## Calculated formation energy and mean nearest-neighbour distance for crystals that contain arsenic

The formation energy and mean nearest-neighbour distance of 10 crystals that contain arsenic were computed at the r2SCAN level with VASP. The table below collects the results. It was not shown by calculations of this kind that all of these crystals can be made, and some exist only on paper.

| crystal | formation energy (eV/atom) | mean nearest-neighbour distance (Å) |
|---|---|---|
| TaNb2MoAs4 (Pmm2) | -0.62 | 2.6000 |
| CaMgAsCl (Pmm2) | -1.47 | 2.6362 |
| Ga3InSb3As (Amm2) | -0.21 | 2.6205 |
| Ga2InAs3 (P3m1) | -0.41 | 2.4795 |
| Ga3SbAsP (Imm2) | -0.35 | 2.4623 |
| Zn3InAs2P (P-6m2) | -0.13 | 2.4830 |
| In3SbAsP (Pm) | -0.30 | 2.6293 |
| AsP (R3m) | 0.09 | 2.4157 |
| La2AsN (Imma) | -1.44 | 2.8194 |
| GaBAsP (P3m1) | -0.05 | 2.1614 |

AsP had the highest formation energy in the table (0.09 eV/atom), and CaMgAsCl had the lowest formation energy (-1.47 eV/atom). Mean nearest-neighbour distance and formation energy tended to move in opposite directions: where the mean nearest-neighbour distance was larger, the formation energy was mostly lower. Against this tendency, the formation energy of Ga3InSb3As (-0.21 eV/atom) was higher than that of Ga2InAs3 (-0.41 eV/atom), even though its mean nearest-neighbour distance was larger (2.6205 Å against 2.4795 Å). The mean formation energy was -0.15 eV/atom for the 5 crystals that contain phosphorus, and -0.83 eV/atom for the rest. A similar mean nearest-neighbour distance did not mean a similar formation energy: CaMgAsCl and Ga3InSb3As had 2.6362 Å and 2.6205 Å, yet -1.47 eV/atom and -0.21 eV/atom.